Using SevenNet with SevenNet-0, we computed the lattice parameter a, density and formation energy of 10 crystals of space group Pm-3m that contain oxygen. The table summarizes the results.

| crystal | a (Å) | density (g/cm³) | formation energy (eV/atom) |
|---|---|---|---|
| Ca3ZnO4 | 4.7198 | 3.9 | -2.53 |
| NbO | 4.2638 | 7.0 | -1.97 |
| Li3ClO | 3.9032 | 2.0 | -1.83 |
| Li3BrO | 3.9967 | 3.0 | -1.73 |
| Ca3SnO | 4.8423 | 3.7 | -1.67 |
| Ca3GeO | 4.7392 | 3.3 | -1.60 |
| Ca3PbO | 4.8825 | 4.9 | -1.57 |
| Ba3SnO | 5.5243 | 5.4 | -1.46 |
| BaCa3O | 5.2712 | 3.1 | -0.94 |
| Cd3SnO | 4.7207 | 7.4 | -0.20 |

- In this set, the lattice parameter a is largest for Ba3SnO (5.5243 Å) and smallest for Li3ClO (3.9032 Å).
- On the whole, entries whose lattice parameter a is larger also show a higher formation energy.
- Despite a lattice parameter a of 4.8825 Å, larger than the 4.7207 Å of Cd3SnO, Ca3PbO has a formation energy of -1.57 eV/atom, which is lower than the -0.20 eV/atom of Cd3SnO.